# Calculated mean nearest-neighbour distance and minimum direct gap for a set of crystals of space group P3m1 that contain oxygen

The mean nearest-neighbour distance and minimum direct gap shown below for 8 crystals of space group P3m1 that contain oxygen were calculated with PBE+D3(BJ), with every run done in VASP.

| crystal | mean nearest-neighbour distance (Å) | minimum direct gap (eV) |
|---|---|---|
| MgBe3O4 | 1.655 | 4.72 |
| LiAsO2 | 1.936 | 2.29 |
| Mg3ZnO4 | 1.976 | 2.15 |
| CdH2O2 | 1.227 | 1.80 |
| LiSbO2 | 2.098 | 1.71 |
| MgZn3O4 | 1.983 | 1.18 |
| AuBiO2 | 2.232 | 0.81 |
| MgCd3O4 | 2.119 | 0.18 |

Sorting the table by mean nearest-neighbour distance shows the minimum direct gap mostly decreasing as the mean nearest-neighbour distance increases. The trend has exceptions. LiAsO2 has a larger mean nearest-neighbour distance than CdH2O2 (1.936 Å against 1.227 Å), yet its minimum direct gap, 2.29 eV, is larger than that of CdH2O2, 1.80 eV. CdH2O2 and AuBiO2 mark the lower and upper limits of the mean nearest-neighbour distance, with 1.227 Å and 2.232 Å respectively.